The table holds calculated volume per atom, density and band gap. It covers 14 crystals of space group I-4 that contain phosphorus. The calculations used PBEsol in VASP. The mass column needs no calculation. The formula fixes it.

| crystal | mean atomic mass (u) | volume per atom (Å³) | density (g/cm³) | band gap (eV) |
|---|---|---|---|---|
| Al4Sb2AsP | 57 | 25.170 | 3.77 | 1.073 |
| Cd2SnPbP4 | 84 | 25.815 | 5.42 | 0.000 |
| Cu2SiSnP4 | 50 | 19.061 | 4.33 | 0.000 |
| HfSi4GeP8 | 44 | 18.090 | 4.01 | 0.000 |
| LiCdPS4 | 40 | 22.935 | 2.88 | 2.749 |
| Mg2SiGeP4 | 34 | 21.305 | 2.66 | 1.290 |
| TlCuSn2P4 | 79 | 23.451 | 5.57 | 0.000 |
| Mg2SiPbP4 | 51 | 23.365 | 3.62 | 0.848 |
| CuAg2PSe4 | 78 | 22.656 | 5.74 | 0.168 |
| In5As4P | 90 | 27.654 | 5.43 | 0.000 |
| Al4AsP3O16 | 22 | 15.921 | 2.31 | 4.958 |
| MgBeGe2P4 | 38 | 19.536 | 3.21 | 1.063 |
| Mg2SiSnP4 | 40 | 22.718 | 2.92 | 1.572 |
| Cd2GeSnP4 | 68 | 23.603 | 4.75 | 0.599 |

As a rule, the density is lower where the band gap is larger. The rule is not strict. Not every pair fits. For CuAg2PSe4 the band gap is 0.168 eV and the density is 5.74 g/cm³. For Cd2SnPbP4 they are 0.000 eV and 5.42 g/cm³. The density of CuAg2PSe4 is higher, although its band gap is larger. The band gap is not monotonic in Mg2SiGeP4 1.290 eV, Mg2SiSnP4 1.572 eV, Mg2SiPbP4 0.848 eV, although only one element changes down the group.